Films with (110) faces: surface energy, density of states near the Fermi level, net spin moment per atom and work function

Using SIESTA with PBE, we computed the surface energy, density of states near the Fermi level, net spin moment per atom and work function of 6 films with (110) faces. The table summarizes the results.

| crystal | crystal structure | film | surface energy (J/m²) | DOS within 0.2 eV of the Fermi level (states/eV per atom) | net moment per atom (μB) | work function (eV) |
|---|---|---|---|---|---|---|
| HfCoSi(110) | half-Heusler | 8.2 Å | 1.8 | 0.723 | 0.0 | 3.4 |
| Ni(110) | fcc | 9.9 Å | 2.8 | 1.787 | 0.7 | 3.9 |
| TiTaCoRu(110) | P4mm | 8.7 Å | 2.3 | 0.835 | 0.2 | 4.1 |
| MnCo2Ni(110) | Pmm2 | 8.2 Å | 2.3 | 1.192 | 1.8 | 4.4 |
| FeRu(110) | CsCl type | 10.5 Å | 2.5 | 1.416 | 1.7 | 4.6 |
| FeCoPd2(110) | Pmmm | 6.6 Å | 1.7 | 1.045 | 1.4 | 4.7 |

On the whole, entries whose work function is larger also show a larger net spin moment per atom. Despite a work function of 4.7 eV, larger than the 4.4 eV of MnCo2Ni(110), FeCoPd2(110) has a net spin moment per atom of 1.4 μB, which is smaller than the 1.8 μB of MnCo2Ni(110). The largest net spin moment per atom in the table belongs to MnCo2Ni(110) (1.8 μB), the smallest to HfCoSi(110) (0.0 μB).